Calculated values of effective hole mass and minimum direct gap are given for 10 crystals of four elements. The calculations used TASK in GPAW 26.7.0. Structures come from an earlier relaxation with PBEsol. Mean atomic masses are taken from the formulae, not from the calculations.

| crystal | structure | mean atomic mass (u) | hole mass (mₑ) | minimum direct gap (eV) |
|---|---|---|---|---|
| NaCNO | R3m | 16 | 2.58 | 7.5 |
| MgZnSn2O6 | R3 | 42 | 2.16 | 3.7 |
| Ca3ZrTi2O9 | P-3m1 | 30 | 1.63 | 3.4 |
| Ga2AgAuS4 | P222_1 | 72 | 0.58 | 1.5 |
| Zn2Cd2SeS3 | P3m1 | 66 | 0.50 | 2.7 |
| ZrHf2TiSe8 | I-42m | 94 | 0.47 | 0.9 |
| Be2Cd2TeSe3 | P3m1 | 76 | 0.43 | 2.5 |
| Mg2HgTe2Se | I-4m2 | 97 | 0.42 | 2.0 |
| Cd4TeSe2S | P3m1 | 96 | 0.38 | 1.4 |
| MgHg2Te2S | Imm2 | 119 | 0.24 | 0.9 |

NaCNO has the largest effective hole mass (2.58 mₑ), while MgHg2Te2S has the smallest effective hole mass (0.24 mₑ). As a tendency, a larger effective hole mass goes with a lower mean atomic mass. Compare MgZnSn2O6 with Ca3ZrTi2O9: the effective hole mass is 2.16 mₑ against 1.63 mₑ, so larger for MgZnSn2O6, while the mean atomic mass of MgZnSn2O6 is higher, 42 u against 30 u. The mean effective hole mass is 2.12 mₑ over the 3 crystals that contain oxygen and 0.43 mₑ over the remainder.